Table of volumes per atom for crystals of two elements

I calculated the volumes per atom of 13 crystals of two elements with PBE+D3(BJ), using GPAW, and collect the results in the table below. I obtained the mean atomic mass from the chemical formula alone, not from the calculations.

```
crystal    structure  volume per atom (Å³)  mean atomic mass (u)
Al2O3           R-3c                 8.678                    20
BP          P6_3/mmc                15.302                    21
Li3In          Fm-3m                16.911                    34
GeC      zinc blende                12.058                    42
CuCl2           C2/m                21.456                    45
RuS2            Pa-3                14.608                    55
PdS2            Pbca                18.221                    57
WS3           P4/ncc                23.394                    70
KSn2     cubic Laves                30.573                    92
SiTe2           Ibam                31.676                    94
GaTe             R3m                29.791                    99
WAs2          I4/mmm                17.383                   111
Hg2O           Pn-3m                23.549                   139
```

On the whole, the mean atomic mass rises with the volume per atom: where the volume per atom is larger, the mean atomic mass is mostly higher too. This does not hold for WS3 and WAs2. Although WS3 has the larger volume per atom (23.394 Å³ against 17.383 Å³), its mean atomic mass (70 u) is lower than that of WAs2 (111 u).